**Crystals of space group P-3m1 that contain oxygen compared by mean nearest-neighbour distance, shear modulus and Poisson's ratio**

This table gives calculated values of the mean nearest-neighbour distance, shear modulus and Poisson's ratio for 7 crystals of space group P-3m1 that contain oxygen, obtained with MACE-MPA-0 in MACE.

<table>
<tr><th>crystal</th><th>mean nearest-neighbour distance (Å)</th><th>shear modulus (GPa)</th><th>Poisson's ratio</th></tr>
<tr><td>Ba3Zr2SnO9</td><td>2.29</td><td>83.6</td><td>0.2552</td></tr>
<tr><td>ScCrAu2O4</td><td>2.08</td><td>46.3</td><td>0.3396</td></tr>
<tr><td>GaAu2BiO4</td><td>2.10</td><td>18.7</td><td>0.4091</td></tr>
<tr><td>ScIn2Cu3O6</td><td>1.94</td><td>34.4</td><td>0.3662</td></tr>
<tr><td>GaAg2BiO4</td><td>2.13</td><td>22.6</td><td>0.3913</td></tr>
<tr><td>GaCu2BiO4</td><td>1.94</td><td>21.5</td><td>0.4018</td></tr>
<tr><td>LuScO3</td><td>2.17</td><td>38.7</td><td>0.3889</td></tr>
</table>

There is a general tendency for the Poisson's ratio to be lower where the shear modulus is higher. Compare LuScO3 (shear modulus 38.7 GPa, Poisson's ratio 0.3889) with ScIn2Cu3O6 (shear modulus 34.4 GPa, Poisson's ratio 0.3662). The shear modulus is higher for LuScO3, but the Poisson's ratio is higher, contrary to the tendency. Replacing one element by the element below it in the same group does not shift the Poisson's ratio in a fixed direction: GaCu2BiO4 0.4018, GaAg2BiO4 0.3913, GaAu2BiO4 0.4091. No crystal in the table exceeds the Poisson's ratio of GaAu2BiO4, which is 0.4091, and none falls below that of Ba3Zr2SnO9, which is 0.2552.

Calculations of this kind do not show whether all of these crystals can be made. Some of them exist only on paper.